Computed density of states near the Fermi level and work function for sheets that contain selenium

This table gives the density of states near the Fermi level and work function of 8 sheets that contain selenium. All values were calculated with PBE using CP2K. The crystal structures had been relaxed with PBE+D3(BJ) before these calculations.

```
crystal            form  DOS within 0.2 eV of the Fermi level (states/eV per atom)  work function (eV)
LuTaSe2S2      2 layers                                                      0.118               5.705
HfSnSe4    single layer                                                      0.198               5.954
TaSnSe4    single layer                                                      0.273               5.396
TaBiSe4        2 layers                                                      0.275               5.565
HfVSe4     single layer                                                      0.405               5.456
TaSe2          2 layers                                                      0.466               5.000
TaWSe4     single layer                                                      0.555               5.247
TaMoSe4        2 layers                                                      0.581               5.422
```

Of the crystals in the table, HfSnSe4 has the largest work function (5.954 eV) and TaSe2 the smallest (5.000 eV). Looking at the work functions and densities of states near the Fermi level together, a larger work function is mostly accompanied by a lower density of states near the Fermi level. The tendency does not hold for HfVSe4 and TaSnSe4. The work function of HfVSe4 is larger (5.456 eV, against 5.396 eV for TaSnSe4). Its density of states near the Fermi level is higher (0.405 states/eV per atom, against 0.273 states/eV per atom). The comparison of TaMoSe4 with TaSe2 gives another exception. The work function of TaMoSe4, 5.422 eV, is larger than the 5.000 eV of TaSe2, whereas the density of states near the Fermi level of TaMoSe4, 0.581 states/eV per atom, is higher than the 0.466 states/eV per atom of TaSe2.